### The electron affinity, band gap and ionisation energy of films with (110) faces

The table lists the electron affinity, band gap and ionisation energy of 13 films with (110) faces, all calculated with PBE in GPAW. Before these calculations, all structures were relaxed with a different method, LDA.

| crystal | crystal structure | film | electron affinity (eV) | band gap (eV) | ionisation energy (eV) |
|---|---|---|---|---|---|
| CdO(110) | zinc blende | 14.2 Å | 5.4 | 0.304 | 5.66 |
| In3SbP2(110) | – | 12 Å, Sb at the surface | 3.8 | 0.417 | 4.20 |
| ZnSnP2(110) | I-42d | 7.9 Å | 4.4 | 0.672 | 5.10 |
| CsAg2Cl3(110) | – | 8 Å, Ag at the surface | 6.2 | 0.694 | 6.92 |
| In3AsP2(110) | – | 12 Å, As at the surface | 3.8 | 1.063 | 4.91 |
| ZrSnS4(110) | Imma | 10.2 Å | 4.9 | 1.213 | 6.15 |
| ScAlN2(110) | P4/mmm | 12.8 Å | 2.3 | 1.217 | 3.53 |
| CsTl2Cl3(110) | – | 8 Å, Tl at the surface | 3.7 | 2.339 | 6.04 |
| MgO(110) | zinc blende | 11.2 Å | 2.5 | 3.030 | 5.49 |
| SiO2(110) | rutile | 8.8 Å | 4.0 | 3.653 | 7.65 |
| GaPO4(110) | C222_1 | 9.7 Å | 3.8 | 4.091 | 7.87 |
| CsCl(110) | CsCl type | 11.2 Å | 0.9 | 4.535 | 5.43 |
| CaF2(110) | fluorite | 9.4 Å | 0.8 | 5.742 | 6.58 |

The largest electron affinity belongs to CsAg2Cl3(110) (6.2 eV), the smallest electron affinity to CaF2(110) (0.8 eV). There is a tendency for the electron affinity to be smaller in crystals whose band gap is larger. Compare ZrSnS4(110) with In3SbP2(110): a larger band gap for ZrSnS4(110) (1.213 eV against 0.417 eV) comes with a larger electron affinity (4.9 eV against 3.8 eV). The trend also fails for GaPO4(110) relative to ScAlN2(110). Although its band gap is larger (4.091 eV versus 1.217 eV), GaPO4(110) has an electron affinity of 3.8 eV, which is larger than the 2.3 eV of ScAlN2(110). ZrSnS4(110) and ScAlN2(110) have nearly the same band gap, 1.213 eV and 1.217 eV, but clearly different electron affinities: 4.9 eV and 2.3 eV.